### Band gap, effective hole mass and effective electron mass of crystals that contain gallium

Listed are 14 crystals that contain gallium together with their band gap, effective hole mass and effective electron mass. The values were calculated in VASP with TASK. The crystal structures had been relaxed with r2SCAN before these calculations were performed.

```
crystal       structure  band gap (eV)  hole mass (mₑ)  electron mass (mₑ)
MgGaInO4           Imma            4.2            1.42                0.33
AlGa4In3N8           Pm            1.7            0.50                0.17
ZnGa2SnN4         I-42m            1.6            0.35                0.15
Ga7As3P4            R3m            1.9            0.25                0.22
AlGa5As2P4         P3m1            1.1            0.25                0.29
Al2GaSbAs2         P3m1            0.8            0.24                0.10
Al5Ga3Sb4As4         Cm            0.7            0.22                0.22
AlGaSbAs           P3m1            0.4            0.21                0.10
Al2Ga2Sb3P         Cmm2            1.0            0.19                0.16
AlGa3Sb3P           R3m            0.8            0.15                0.17
AlGa3Sb2As2        Cmm2            0.9            0.15                0.15
AlGa3Sb3P          Pmm2            0.8            0.15                0.17
AlGa2InSb4         P3m1            0.6            0.12                0.06
Ga2InSb3           Imm2            0.5            0.07                0.03
```

A tendency can be seen for the effective hole mass to be larger in those crystals whose band gap is larger. An exception is AlGa3Sb2As2 compared with Al5Ga3Sb4As4: its band gap is larger, 0.9 eV against 0.7 eV, yet its effective hole mass, 0.15 mₑ, is smaller than the 0.22 mₑ of Al5Ga3Sb4As4. At the upper end of the band gap values stands MgGaInO4, with 4.2 eV. At the lower end stands AlGaSbAs, with 0.4 eV.